**Summary of substitution energy and maximum gap near the Fermi level for indium-doped crystals**

Listed are 7 indium-doped crystals with their substitution energy and maximum gap near the Fermi level, as calculated by LDA in CP2K.

```
crystal	crystal structure	defect	substitution energy (eV)	max. gap near the Fermi level (eV)
Si2GeO6	C2	In-doped, cell of 36 atoms	3.906	4.356
AlGaAsP	Pmm2	In-doped, cell of 32 atoms	0.815	1.191
MgSnAsP	I2_12_12_1	In-doped, cell of 32 atoms	0.608	0.937
Al2Ga3As2P3	R3m	In-doped, cell of 30 atoms	0.520	1.014
GaAs	zinc blende	In-doped, cell of 54 atoms	0.413	0.362
Ga3AlAs4	Pmm2	In-doped, cell of 32 atoms	0.364	0.686
Y2CdS4	spinel	In-doped, cell of 28 atoms	0.275	0.579
```

A general tendency is seen: as the maximum gap near the Fermi level becomes larger, the substitution energy mostly becomes higher too. One departure from this is found for In-doped Al2Ga3As2P3 compared with In-doped MgSnAsP. The maximum gap near the Fermi level is larger for In-doped Al2Ga3As2P3 (1.014 eV against 0.937 eV), but the substitution energy is lower (0.520 eV against 0.608 eV). For In-doped Si2GeO6, a substitution energy of 3.906 eV is obtained, the highest in the table. The lowest, 0.275 eV, is obtained for In-doped Y2CdS4.

Only neutral defects are considered. Atoms are taken to be exchanged with the pure elements.